Computed values: longitudinal speed of sound, shear modulus and density of crystals of three elements

The table lists the longitudinal speed of sound, shear modulus and density of 15 crystals of three elements. All values were calculated with PET-OMat-S in UPET.

\begin{tabular}{lrrrr}
\hline
crystal & structure & longitudinal speed of sound (km/s) & shear modulus (GPa) & density (g/cm³) \\
\hline
Mg4Se3S & P-43m & 4.82 & 16.0 & 2.9 \\
AlInAs2 & Pmn2\_1 & 4.63 & 31.2 & 4.6 \\
CsMgF3 & cubic perovskite & 4.94 & 36.6 & 4.6 \\
MnPBr & Pca2\_1 & 4.99 & 41.6 & 5.5 \\
MgNi2O3 & P-3m1 & 7.45 & 100.8 & 5.5 \\
TiVN2 & P-3m1 & 9.16 & 154.4 & 5.7 \\
Ni3PtSi4 & Pm & 5.76 & 66.8 & 7.7 \\
Ni3PdGe4 & Pm & 4.85 & 48.4 & 8.3 \\
Cr2BiSb & P-6m2 & 3.76 & 36.8 & 8.3 \\
HfNb5B4 & P4/m & 7.03 & 152.2 & 8.7 \\
InNi4Ge & P-6m2 & 4.71 & 32.1 & 9.0 \\
NiCu2Ru & P4/mmm & 4.92 & 52.7 & 9.7 \\
ZrTaC2 & P4/mmm & 7.10 & 186.8 & 10.2 \\
Al2AuPt & P2\_1/c & 3.88 & 35.7 & 11.0 \\
Ta2NbN3 & Pmc2\_1 & 6.71 & 173.4 & 11.8 \\
\hline
\end{tabular}

The longitudinal speed of sound ranges from 3.76 km/s for Cr2BiSb to 9.16 km/s for TiVN2. Crystals with a higher longitudinal speed of sound mostly have a higher shear modulus as well. Mg4Se3S and Cr2BiSb break the tendency. With 4.82 km/s, the longitudinal speed of sound of Mg4Se3S is higher than the 3.76 km/s of Cr2BiSb. Its shear modulus, 16.0 GPa, is lower than the 36.8 GPa of Cr2BiSb.